For 7 crystals that contain manganese, the transverse speed of sound and mean nearest-neighbour distance were calculated with SevenNet-l3i5 using SevenNet 0.13.0, and the results are given in the following table.

```
crystal             transverse speed of sound (km/s)  mean nearest-neighbour distance (Å)
Mn2HgIr4Ge (R-3m)                              1.409                               2.5934
MnFe2NiB2 (Cmm2)                               3.666                               2.1325
NaMn2InS4 (I-42m)                              1.875                               2.4803
Mg4MnS5 (P3m1)                                 2.826                               2.4459
MnFe2Pd5Pt4 (Pmmm)                             2.373                               2.7373
MnW3B8 (Pm)                                    3.471                               1.9110
MnCoNi2 (P2/m)                                 3.169                               2.4981
```

On the whole, where the transverse speed of sound was higher, the mean nearest-neighbour distance was smaller. This tendency did not hold for MnFe2NiB2 and MnW3B8. Although MnFe2NiB2 had the higher transverse speed of sound (3.666 km/s against 3.471 km/s), its mean nearest-neighbour distance of 2.1325 Å was larger than the 1.9110 Å of MnW3B8. No crystal in the table exceeded MnFe2Pd5Pt4 in mean nearest-neighbour distance (2.7373 Å), and none fell below MnW3B8 (1.9110 Å).